Calculated extinction coefficient at 589 nm and reflectance at 589 nm for crystals that contain silicon

For 7 crystals that contain silicon, the extinction coefficient at 589 nm and reflectance at 589 nm were calculated at the LDA level using GPAW 26.7.0. The results are collected in the following table.

| crystal | extinction coefficient at 589 nm | reflectance at 589 nm (%) |
|---|---|---|
| SrSiO3 (cubic perovskite) | 0.0 | 11.47 |
| Sr2SiGeO6 (P4/mmm) | 0.0 | 13.93 |
| SiC (P3m1) | 0.0 | 22.43 |
| SiSe2 (CdI2 type) | 0.6 | 34.04 |
| RuSi2 (P4/mmm) | 1.3 | 37.40 |
| FeRuSi4 (P4/mmm) | 1.8 | 42.36 |
| FeSi2 (P4/mmm) | 2.0 | 44.31 |

At one end of the reflectance at 589 nm range stands FeSi2 with 44.31 %. At the other end stands SrSiO3 with 11.47 %. Crystals with a higher reflectance at 589 nm tend to have a higher extinction coefficient at 589 nm as well.